I've put the minimum direct gaps of 9 crystals that contain barium into the table below. The figures come from r2SCAN+D4 calculations run in VASP. I should mention that the crystal structures were relaxed beforehand with PBEsol, not with the method used here. The mean atomic mass follows from the formula alone and needs no calculation of this kind.

| crystal | structure | minimum direct gap (eV) | mean atomic mass (u) |
|---|---|---|---|
| BaAlBO3F2 | P-62c | 7.36 | 32.64 |
| BaClF | P4/nmm | 5.91 | 63.93 |
| BaBrF | P4/nmm | 5.33 | 78.74 |
| BaIF | P4/nmm | 4.34 | 94.41 |
| BaO | NiAs type | 2.91 | 76.66 |
| BaAg2S2 | P-3m1 | 1.34 | 83.44 |
| BaCd2As2 | P-3m1 | 0.84 | 102.40 |
| BaCu2S2 | I4/mmm | 0.67 | 65.71 |
| BaCd2Sb2 | P-3m1 | 0.31 | 121.13 |

BaAlBO3F2 has the largest minimum direct gap in the table, at 7.36 eV, and BaCd2Sb2 the smallest, at 0.31 eV. On the whole, crystals with a larger minimum direct gap have a lower mean atomic mass, though not without exceptions. BaIF has a larger minimum direct gap than BaCu2S2 (4.34 eV against 0.67 eV), but its mean atomic mass, 94.41 u, is higher than that of BaCu2S2, 65.71 u. Averaged over the 4 crystals that contain fluorine, the minimum direct gap is 5.74 eV. For the others it is 1.21 eV.